Minimum direct gaps for crystals that contain zinc

We calculated the minimum direct gaps of 12 crystals that contain zinc with LDA, using GPAW. The values are collected below. Before these calculations, all structures had been relaxed with PBEsol. The mean atomic mass is not a calculated result. It follows from the formula.

```
crystal,mean atomic mass (u),minimum direct gap (eV)
CaZnSi2O6 (C2/c),25.76,4.2
Ca2ZnWO6 (Fm-3m),42.54,2.8
ZnSnO3 (R-3),46.42,1.4
MgZn2CdSe4 (Cm),72.92,1.1
Zn2CdSeS2 (Imm2),64.38,1.0
ZnSn5O6 (Cm),62.91,1.0
CaZn2P2 (P-3m1),46.56,1.0
MgZnSnO4 (Imma),38.91,0.9
Zn2TeSe (Pmn2_1),84.33,0.7
Zn2TeSe (P3m1),84.33,0.4
MgZn5Te3S3 (P3m1),69.18,0.3
ZnHgS2 (P6_3mc),82.52,0.3
```

Among the 3 crystals that contain calcium, the minimum direct gap averages 2.7 eV. The other crystals average 0.8 eV. The mean atomic mass mostly runs against the minimum direct gap. A crystal whose minimum direct gap is larger usually has a lower mean atomic mass. MgZn2CdSe4 and MgZnSnO4 break the pattern. MgZn2CdSe4 has the larger minimum direct gap, 1.1 eV to 0.9 eV, but its mean atomic mass is higher, 72.92 u to 38.91 u. The same happens for Zn2TeSe (Pmn2_1) compared with MgZn5Te3S3. With 0.7 eV against 0.3 eV, Zn2TeSe (Pmn2_1) has the larger minimum direct gap of the two, while its mean atomic mass (84.33 u) is higher than that of MgZn5Te3S3 (69.18 u).